Crystals that contain bismuth: bulk modulus and formation energy

For 6 crystals that contain bismuth, the table gives the bulk modulus and formation energy, as calculated with PET-OMat-S+D3(BJ) in UPET.

```json
[
  {"crystal": "BiAsTe2Se", "structure": "R3m", "bulk modulus (GPa)": 38.5, "formation energy (eV/atom)": -0.16},
  {"crystal": "Bi2SbAsTe3Se3", "structure": "Pm", "bulk modulus (GPa)": 38.6, "formation energy (eV/atom)": -0.23},
  {"crystal": "Bi3As5Te6", "structure": "Pm", "bulk modulus (GPa)": 43.1, "formation energy (eV/atom)": -0.04},
  {"crystal": "Bi3SbTe5Se", "structure": "Pm", "bulk modulus (GPa)": 36.2, "formation energy (eV/atom)": -0.21},
  {"crystal": "TaNb2Bi3", "structure": "Cm", "bulk modulus (GPa)": 125.3, "formation energy (eV/atom)": 0.41},
  {"crystal": "NaLi5Bi2", "structure": "P3m1", "bulk modulus (GPa)": 26.6, "formation energy (eV/atom)": -0.50}
]
```

Bulk modulus: maximum 125.3 GPa (TaNb2Bi3), minimum 26.6 GPa (NaLi5Bi2). In most cases, the crystal with the higher bulk modulus also has the higher formation energy. Counterexample: Bi2SbAsTe3Se3 and BiAsTe2Se. Bulk modulus: 38.6 GPa and 38.5 GPa. Formation energy: -0.23 eV/atom and -0.16 eV/atom. So Bi2SbAsTe3Se3 has the higher bulk modulus and yet the lower formation energy.